### Table of ionisation energy and band gap for films that contain tellurium

The values below were calculated, not measured. They cover ionisation energy and band gap for 11 films that contain tellurium and were obtained with r2SCAN in the unnamed plane-wave code. The crystal structures had been relaxed with PBEsol beforehand.

| crystal | crystal structure | film | ionisation energy (eV) | band gap (eV) |
|---|---|---|---|---|
| CdTe(110) | zinc blende | 13.8 Å | 5.50 | 1.724 |
| Zn5TeSe2S2(010) | Imm2 | 8.0 Å | 5.43 | 2.016 |
| In4Te3O3(010) | Cm | 8.3 Å | 5.70 | 1.172 |
| Sn3Te2Se(10-10) | P-3m1 | 15.1 Å | 4.27 | 0.218 |
| ZnHgTeSe(11-20) | R3m | 6.5 Å | 5.48 | 1.315 |
| GeTe(001) | P4/nmm | 13.3 Å | 4.60 | 0.511 |
| ScGe2SbTe5(010) | Cm | 8.9 Å | 4.74 | 0.317 |
| Mn2TeSe(11-20) | R3m | 8.5 Å | 4.80 | 0.383 |
| ScZn2Te3H(11-20) | P-6m2 | 5.8 Å | 5.39 | 0.898 |
| Ge4Sn2Te3Se3(010) | Cm | 12.5 Å | 4.66 | 0.633 |
| GeSnSb2Te5(010) | Cm | 12.2 Å | 4.54 | 0.567 |

On the whole, a larger band gap went with a higher ionisation energy in this table. Against this tendency, Zn5TeSe2S2(010) had a larger band gap than In4Te3O3(010) (2.016 eV and 1.172 eV) but a lower ionisation energy (5.43 eV and 5.70 eV). A further case was recorded for GeSnSb2Te5(010) and ScGe2SbTe5(010). Of the two, GeSnSb2Te5(010) had the larger band gap, at 0.567 eV against 0.317 eV. Its ionisation energy, however, was lower: 4.54 eV for GeSnSb2Te5(010) against 4.74 eV for ScGe2SbTe5(010). The ionisation energy ranged from 4.27 eV for Sn3Te2Se(10-10) to 5.70 eV for In4Te3O3(010).